**Computed mean nearest-neighbour distance and density of states near the Fermi level of crystals of three elements**

We calculated the mean nearest-neighbour distance and density of states near the Fermi level of 10 crystals of three elements with LAK in VASP 6.6.1. The table gives the values. No calculation was needed for the mean atomic mass, which followed from the formula.

```
crystal          structure  mean nearest-neighbour distance (Å)  mean atomic mass (u)  DOS within 0.2 eV of the Fermi level (states/eV per atom)
CoNiSi4             P4/mmm                                 2.31                  38.3                                                       0.18
HfMoN2               P-6m2                                 2.22                  75.6                                                       0.21
Ti5C2N3              P-6m2                                 2.18                  30.5                                                       0.74
Cr3GaN               Pm-3m                                 2.08                  47.9                                                       0.90
TaPtGe              P4/nmm                                 2.66                 149.6                                                       0.64
Ta5Al2C3              R-3m                                 2.33                  99.5                                                       0.18
KTaSe3    cubic perovskite                                 2.78                  91.4                                                       0.37
Ti3AlC               Pm-3m                                 2.28                  36.5                                                       0.57
Yb3SnO               Pm-3m                                 2.57                 130.8                                                       0.04
HfSnSe4               Cmmm                                 2.66                 102.2                                                       0.10
```

On the whole, the mean nearest-neighbour distance was larger where the mean atomic mass was higher, although the tendency was not strict. Against this tendency, Yb3SnO had a higher mean atomic mass than KTaSe3 (130.8 u against 91.4 u) but a mean nearest-neighbour distance that was smaller (2.57 Å against 2.78 Å). The largest mean nearest-neighbour distance in the table was found for KTaSe3 (2.78 Å), the smallest mean nearest-neighbour distance for Cr3GaN (2.08 Å).